# Elastic constant C12 and maximum zone-centre phonon frequency without LO shift across a set of crystals of space group I4/mmm

The table lists elastic constant C12 and maximum zone-centre phonon frequency without LO shift for 9 crystals of space group I4/mmm, all calculated with SevenNet-l3i5 in SevenNet.

| crystal | C12 (GPa) | max. phonon at Γ, no LO shift (cm⁻¹) |
|---|---|---|
| Y2ScAlN4 | 105 | 620.84 |
| Y2ScGaN4 | 100 | 555.00 |
| In2TeO2 | 92 | 469.85 |
| Y2ScBN4 | 71 | 671.80 |
| Cd4CCl4 | 70 | 411.87 |
| Nb2S5 | 59 | 480.63 |
| Pb3SeS2 | 50 | 174.90 |
| Na4ZnTe2Cl2 | 24 | 249.77 |
| K5Br4Cl | 12 | 148.34 |

On the whole, the crystals with a higher maximum zone-centre phonon frequency without LO shift are also those with a higher elastic constant C12, with some exceptions. Y2ScBN4 runs against this: its maximum zone-centre phonon frequency without LO shift is higher than that of Y2ScGaN4 (671.80 cm⁻¹ against 555.00 cm⁻¹), yet its elastic constant C12, 71 GPa, is lower than the 100 GPa of Y2ScGaN4.